### Crystals of space group Cmme that contain silicon compared by volume per atom, lattice parameter c and lattice parameter b

This table holds calculated values of volume per atom, lattice parameter c and lattice parameter b for 7 crystals of space group Cmme that contain silicon. The calculations used PBE and were run in GPAW 26.7.0.

```
crystal	volume per atom (Å³)	c (Å)	b (Å)
ZrMoSi4	15.14	9.472	8.24
HfMoSi4	14.98	9.394	8.23
NbMoSi4	14.22	9.195	8.05
RuMoSi4	13.49	9.194	7.77
TiMoSi4	13.94	9.145	8.04
WMoSi4	13.66	9.124	7.88
CoMoSi4	12.89	8.855	7.73
```

Every crystal holds the same place whether the table is sorted by volume per atom or by lattice parameter b. Going down the group in the series TiMoSi4 13.94 Å³, ZrMoSi4 15.14 Å³, HfMoSi4 14.98 Å³, the volume per atom changes direction along the way.